## Computed values for point defects in crystals that contain nitrogen: density of states near the Fermi level, outward shift of the neighbours, defect formation energy and maximum shift of a host atom

For 11 point defects in crystals that contain nitrogen, we collect here the density of states near the Fermi level, outward shift of the neighbours, defect formation energy and maximum shift of a host atom as calculated with r2SCAN using the unnamed plane-wave code.

\begin{tabular}{lrrrrrr}
\hline
crystal & crystal structure & defect & DOS within 0.4 eV of the Fermi level (states/eV per atom) & mean outward shift of neighbours (Å) & defect formation energy (eV) & max. shift of a host atom (Å) \\
\hline
HfTi2CN2 & I4/mmm & Ti-on-Hf antisite, cell of 30 atoms & 0.3 & -0.04 & -0.305 & 0.1 \\
HfTi4N4 & I4/m & Ti-on-Hf antisite, cell of 36 atoms & 0.5 & -0.05 & -0.265 & 0.1 \\
TaW2Mo2N5 & P-6m2 & N vacancy (next to 6 W), cell of 39 atoms & 0.4 & -0.04 & -0.090 & 0.1 \\
TaMoN2 & P-3m1 & Mo-on-Ta antisite (site 1 of 2), cell of 32 atoms & 0.4 & 0.01 & 0.883 & 0.1 \\
Zr2Nb3SiCN3 & Cm & Nb vacancy (5-fold site), cell of 29 atoms & 0.3 & 0.08 & 1.192 & 0.4 \\
Hf6Al2CN & C2/m & Al-on-Hf antisite (next to 1 C and 1 N), cell of 30 atoms & 0.5 & 0.01 & 1.726 & 0.1 \\
WMoN2 & Pmc2\_1 & N vacancy (next to 4 Mo and 2 W), cell of 31 atoms & 0.4 & -0.01 & 2.196 & 0.1 \\
HfTi3CN3 & R3m & Ti vacancy (site 1 of 3), +4.5\% biaxial strain in the (0001) plane, cell of 31 atoms & 0.3 & 0.11 & 3.079 & 0.1 \\
Ti2InN & P6\_3/mmc & In-on-Ti antisite, cell of 32 atoms & 0.5 & 0.10 & 3.889 & 0.1 \\
Ti3CN2 & P-3m1 & Ti vacancy (next to 6 N), cell of 23 atoms & 0.2 & 0.09 & 4.072 & 0.1 \\
Ti2N & I4\_1/amd & N vacancy, cell of 29 atoms & 0.6 & 0.02 & 4.831 & 0.1 \\
\hline
\end{tabular}

At one end of the range sits the N vacancy in Ti2N, with a defect formation energy of 4.831 eV. At the other end is the Ti-on-Hf antisite in HfTi2CN2, with -0.305 eV. Broadly, crystals with a higher defect formation energy also tend to have a larger outward shift of the neighbours. Not every crystal follows this pattern. Compare the N vacancy in Ti2N and the Ti vacancy in HfTi3CN3, whose defect formation energy values are 4.831 eV and 3.079 eV, respectively. Although the defect formation energy of the N vacancy in Ti2N is higher, its outward shift of the neighbours (0.02 Å) is smaller than that of the Ti vacancy in HfTi3CN3 (0.11 Å).